Calculated maximum atomic spin moment and density of states near the Fermi level of point defects in crystals that contain cobalt

We collect here the maximum atomic spin moment and density of states near the Fermi level of 13 point defects in crystals that contain cobalt. Each value was computed with HSE06 using the unnamed code. All calculations start from structures that had been relaxed with r2SCAN.

| crystal | crystal structure | defect | max. spin moment of an atom (μB) | DOS within 0.4 eV of the Fermi level (states/eV per atom) |
|---|---|---|---|---|
| Al6Co3NiRu2 | Pmmm | Ga-doped, cell of 24 atoms | 1.26 | 0.3 |
| NbAlCo2 | Heusler | H interstitial, cell of 33 atoms | 1.46 | 0.2 |
| TaAlCo2 | Heusler | close pair of Ir dopants, cell of 32 atoms | 1.49 | 0.2 |
| Co9Ge4B2 | I-42m | O interstitial, cell of 31 atoms | 1.52 | 0.2 |
| CoPtO2 | R-3m | 14.3% Ni | 1.68 | 0.1 |
| Co2B | I4/mcm | 25% P | 1.73 | 0.3 |
| Co3Si | P6_3/mmc | Ga-doped, cell of 24 atoms | 1.80 | 0.3 |
| Co | fcc | In-doped, cell of 27 atoms | 2.00 | 0.4 |
| NbCo4Pt | F-43m | Pt vacancy, cell of 23 atoms | 2.06 | 0.4 |
| CoPdO2 | R-3m | Co-on-Pd antisite, cell of 28 atoms | 2.52 | 0.1 |
| AlFeCo2 | Heusler | Ga-doped, cell of 32 atoms | 3.17 | 0.4 |
| FeCo2Si | Heusler | Sb-doped, cell of 32 atoms | 3.34 | 0.1 |
| MnCo2Si | Heusler | Sb-doped, cell of 32 atoms | 3.55 | 0.3 |

No systematic trend links the density of states near the Fermi level to the maximum atomic spin moment in this set.